The table lists surface energy and mean nearest-neighbour distance for 15 films that contain germanium, calculated with PET-MAD-S 1.6 in UPET 0.3.1.

| crystal | crystal structure | film | surface energy (J/m²) | mean nearest-neighbour distance (Å) |
|---|---|---|---|---|
| GePb2C(11-20) | R3m | 4.1 Å | 0.5 | 2.32 |
| TiVSi2Ge2(110) | F222 | 4.1 Å | 1.3 | 2.44 |
| Cu2GeSe3(010) | Imm2 | 11.7 Å | 0.3 | 2.35 |
| Ge3N4(0001) | P6_3/m | 4.7 Å | 2.3 | 1.78 |
| Pt3Ge(010) | C2/m | 3.9 Å | 1.8 | 2.40 |
| SiGeO4(100) | Pmn2_1 | 8.4 Å | 2.3 | 1.75 |
| PdPtSiGe(010) | P2_1/m | 5.4 Å | 1.3 | 2.42 |
| GeSb2Te4(10-11) | R-3m | 7.5 Å | 0.2 | 2.82 |
| Si3Ge2C(100) | Imm2 | 7.3 Å | 1.2 | 2.03 |
| PtGeSe(100) | Pca2_1 | 12.0 Å | 1.0 | 2.43 |
| Pd2SiGe(010) | Pmc2_1 | 18.5 Å | 1.5 | 2.45 |
| ZrTiSi2Ge2(100) | C2 | 6.6 Å | 1.5 | 2.59 |
| SiGeP2(010) | Cm | 5.2 Å | 0.9 | 2.31 |
| Pt2SiGe(100) | Pmn2_1 | 3.7 Å | 1.0 | 2.44 |
| ZrHfSiGe(100) | Pmn2_1 | 7.6 Å | 1.8 | 2.59 |

Mean nearest-neighbour distance and surface energy show no clear relation in this table. Mean nearest-neighbour distance is largest for GeSb2Te4(10-11), at 2.82 Å, and smallest for SiGeO4(100), at 1.75 Å.